These are my PBEsol results from VASP 6.6.1 for 9 crystals that contain oxygen, listing the maximum zone-centre phonon frequency without LO shift, volume per atom, effective electron mass and minimum optical phonon frequency of each.

```
crystal    structure  max. phonon at Γ, no LO shift (cm⁻¹)  volume per atom (Å³)  electron mass (mₑ)  min. optical phonon at Γ (cm⁻¹)
Al2CO          P-4m2                                   797                 11.13                0.26                              299
MgAl2O4       spinel                                   746                  9.51                0.37                              254
SiO2          P3_121                                  1140                 12.90                0.50                              122
CdGeH2O4          Pm                                  2214                  8.93                0.25                              112
MgZn3O4         P3m1                                   586                 11.86                0.20                               78
HfSnO4          Pmma                                   952                 20.27                0.80                               15
ZrSiGeO6          P2                                  1073                 18.26                0.74                              −81
Sr2CaMoO6       I4/m                                   793                 13.60                0.95                              −85
Li6AsClO5      F-43m                                   812                 11.36                0.55                             −103
```

As a rough trend, the entries with a larger effective electron mass also have a larger volume per atom. One case that doesn't fit is MgAl2O4 compared with MgZn3O4. The effective electron mass of MgAl2O4 is 0.37 mₑ and that of MgZn3O4 is 0.20 mₑ, but the volume per atom of MgAl2O4 (9.51 Å³) is smaller than the 11.86 Å³ of MgZn3O4. I get the largest volume per atom for HfSnO4, 20.27 Å³, and the smallest volume per atom for CdGeH2O4, 8.93 Å³. Some frequencies in the table are negative. This is the usual way of writing imaginary frequencies, and their presence means the structure is not stable as given.